The following entries cover 9 crystals that contain sulfur. Their band gap, density and transverse speed of sound are calculated values, obtained with PBE+D3(BJ) in GPAW. Unlike the other columns, the mean atomic mass comes from the formula rather than from the calculations.

| crystal | mean atomic mass (u) | band gap (eV) | density (g/cm³) | transverse speed of sound (km/s) |
|---|---|---|---|---|
| CdS (wurtzite) | 72 | 1.2 | 4.81 | 1.817 |
| SnS2 (I-42d) | 61 | 1.6 | 3.84 | 1.781 |
| TiS2 (Fd-3m) | 37 | 0.0 | 3.36 | 3.173 |
| CdS (rock salt) | 72 | 0.2 | 6.05 | 2.514 |
| TiS2 (Pa-3) | 37 | 0.0 | 3.55 | 3.279 |
| LiBiSCl2 (Cmcm) | 64 | 2.4 | 4.96 | 2.075 |
| HfS2 (I-42d) | 81 | 1.9 | 4.94 | 1.336 |
| GeS2 (I-42d) | 46 | 2.2 | 3.29 | 2.188 |
| SnS2 (Fd-3m) | 61 | 1.1 | 4.40 | 2.547 |

The transverse speed of sound ranges from 1.336 km/s for HfS2 to 3.279 km/s for TiS2 (Pa-3). As a rule, though not without exceptions, the crystals whose mean atomic mass is higher have the lower transverse speed of sound. Compared with SnS2 (I-42d), CdS (rock salt) has the higher mean atomic mass (72 u against 61 u) and yet the higher transverse speed of sound (2.514 km/s against 1.781 km/s).

As a rule, PBE+D3(BJ) gives band gaps smaller than the measured values.